**Values of outward shift of the neighbours and maximum shift of a host atom across point defects in crystals that contain nitrogen**

Using UPET at the PET-OMat-S level, we calculated the outward shift of the neighbours and maximum shift of a host atom of 8 point defects in crystals that contain nitrogen. The table summarizes the results.

| crystal | crystal structure | defect | mean outward shift of neighbours (Å) | max. shift of a host atom (Å) |
|---|---|---|---|---|
| Al4PN3 | P3m1 | P-on-Al antisite (site 4 of 4), cell of 32 atoms | 0.620 | 0.620 |
| Li2SnN2 | P-3m1 | Sn vacancy, cell of 29 atoms | 0.224 | 0.335 |
| Zr3TiN4 | Pm-3m | Ti vacancy, cell of 31 atoms | 0.144 | 0.144 |
| AlIn3N4 | Pm | N vacancy (site 1 of 4), cell of 31 atoms | 0.094 | 0.363 |
| Zr6CN3 | R3 | N vacancy (site 1 of 3), cell of 29 atoms | 0.068 | 0.096 |
| YSc2InN4 | I4/mmm | Y vacancy, cell of 31 atoms | 0.067 | 0.107 |
| Ta3Nb2VN6 | P3 | Nb vacancy (6-fold site), cell of 35 atoms | 0.044 | 0.145 |
| Zr3CN2 | P-3m1 | N-on-C antisite, cell of 24 atoms | 0.011 | 0.025 |

With 0.620 Å, the P-on-Al antisite in Al4PN3 shows the largest maximum shift of a host atom. The N-on-C antisite in Zr3CN2 shows the smallest, with 0.025 Å. A larger maximum shift of a host atom mostly goes with a larger outward shift of the neighbours. Compared with the N vacancy in Zr6CN3, the Nb vacancy in Ta3Nb2VN6 has a larger maximum shift of a host atom, 0.145 Å against 0.096 Å, and nevertheless a smaller outward shift of the neighbours, 0.044 Å against 0.068 Å. The mean maximum shift of a host atom is 0.088 Å among the 3 crystals that contain zirconium and 0.314 Å among the others.